Calculated shear modulus, volume per atom and bulk modulus for 11 crystals that contain indium. Method PET-MAD-S 1.6, program UPET 0.3.1.

| crystal | shear modulus (GPa) | volume per atom (Å³) | bulk modulus (GPa) |
|---|---|---|---|
| Li2AlInTe4 (I-4) | 13 | 31.6 | 26.5 |
| Sr2AlInSn2 (P6_3mc) | 25 | 30.3 | 38.4 |
| Mg10InTl (C2) | 18 | 22.7 | 40.3 |
| Ga2In2Sb2AsP (Cm) | 27 | 28.0 | 52.2 |
| Al2GaIn2Sb3As2 (Pm) | 27 | 28.7 | 52.5 |
| In6AsP5 (Cm) | 29 | 26.2 | 63.1 |
| AlIn5As2P4 (Cm) | 30 | 25.7 | 63.5 |
| AlInCu2SeS3 (P1) | 27 | 20.5 | 71.0 |
| Ga4InP5 (Cm) | 45 | 21.2 | 75.0 |
| AlInS3 (R3c) | 42 | 19.5 | 88.5 |
| Al2Ga3InAsN5 (P3) | 86 | 13.1 | 158.3 |

Al2Ga3InAsN5 has the highest bulk modulus in the table, 158.3 GPa. Li2AlInTe4 has the lowest, 26.5 GPa. Crystals with a higher shear modulus mostly have a higher bulk modulus as well. Exception: In6AsP5 has the higher shear modulus (29 GPa vs 27 GPa for AlInCu2SeS3), but its bulk modulus is lower (63.1 GPa vs 71.0 GPa).